### Computed bulk modulus and maximum zone-centre phonon frequency without LO shift for crystals with the wurtzite structure

The table below gives the bulk modulus and maximum zone-centre phonon frequency without LO shift for 16 crystals with the wurtzite structure, all of them calculated with r2SCAN in the unnamed code.

```
crystal	bulk modulus (GPa)	max. phonon at Γ, no LO shift (cm⁻¹)
HgTe	39.65	133.6
CdTe	40.12	142.1
InSb	42.06	175.2
HgSe	49.73	174.3
CdSe	51.42	184.0
GeSn	54.84	236.6
InAs	56.66	212.1
HgS	58.15	282.2
InP	68.13	332.2
GaAs	72.18	265.9
AcN	80.08	390.2
LaN	88.77	387.6
MgO	120.75	538.9
SnC	137.70	646.3
NbN	238.91	636.5
WN	320.07	714.5
```

The maximum zone-centre phonon frequency without LO shift and the bulk modulus broadly go together in this table. A higher maximum zone-centre phonon frequency without LO shift usually comes with a higher bulk modulus. The trend breaks down for InSb relative to HgSe. Its maximum zone-centre phonon frequency without LO shift is higher, at 175.2 cm⁻¹ against 174.3 cm⁻¹, but its bulk modulus is lower, at 42.06 GPa against 49.73 GPa.